Crystals that contain antimony and their calculated density and volume per atom

Calculated values of the density and volume per atom are reported for 10 crystals that contain antimony. All calculations were performed with VASP at the PBE+rVV10L level.

```
crystal    structure  density (g/cm³)  volume per atom (Å³)
CoSbO3          P4mm              6.8                  11.2
Ge2Sb2Se5      P-3m1              5.7                  25.2
Bi2SbTe3        P3m1              7.5                  34.0
In2SbAs          R3m              5.5                  32.5
SbSe       NiAs type              6.5                  25.5
Ga3Sb2P         P3m1              5.1                  26.4
SrZn2Sb2       P-3m1              5.6                  27.4
AlSb            Pmmn              5.1                  24.1
Al2Ga3Sb5        R3m              4.9                  29.7
Bi2SbS3         P3m1              6.5                  27.0
```

Among the crystals listed, Bi2SbTe3 exhibits the largest volume per atom, at 34.0 Å³, while CoSbO3 exhibits the smallest, at 11.2 Å³. The volumes per atom are not ordered in any evident manner by the densities. The density is given by the mean atomic mass divided by the volume per atom. With the mass in u and the volume in Å³, multiplication by 1.6605 yields g/cm³.